## A table of minimum direct gap and effective hole mass for crystals of three elements

Using VASP 6.6.1 at the TPSS level, the minimum direct gap and effective hole mass were worked out for 10 crystals of three elements, as the table shows. The column of mean atomic masses derived from the formulas, not from the calculations.

```
crystal         structure  mean atomic mass (u)  minimum direct gap (eV)  hole mass (mₑ)
Al2SbAs             P-4m2                    63                      0.8           0.205
Ga3InN4              P3m1                    48                      0.5           0.315
Ga3InP4              P3m1                    56                      0.9           0.269
YNbO4                P2_1                    41                      2.7           1.908
MgTiO3                R3c                    24                      3.6           1.824
CdPbSe2              R-3m                   119                      0.8           0.463
YBO3     cubic perovskite                    30                      3.7           0.704
TlGeI3   cubic perovskite                   132                      0.5           0.042
AlB5N6                 R3                    14                      5.7           0.757
ScInN2               R-3m                    47                      2.4           0.413
```

The mean atomic mass and the minimum direct gap tended to move in opposite directions in this table. A counterexample came from Al2SbAs and Ga3InN4: with 63 u the mean atomic mass of Al2SbAs was higher than the 48 u of Ga3InN4, but its minimum direct gap of 0.8 eV was larger than 0.5 eV. For the 3 crystals that contain oxygen, the average minimum direct gap was 3.3 eV. The remaining crystals averaged 1.7 eV.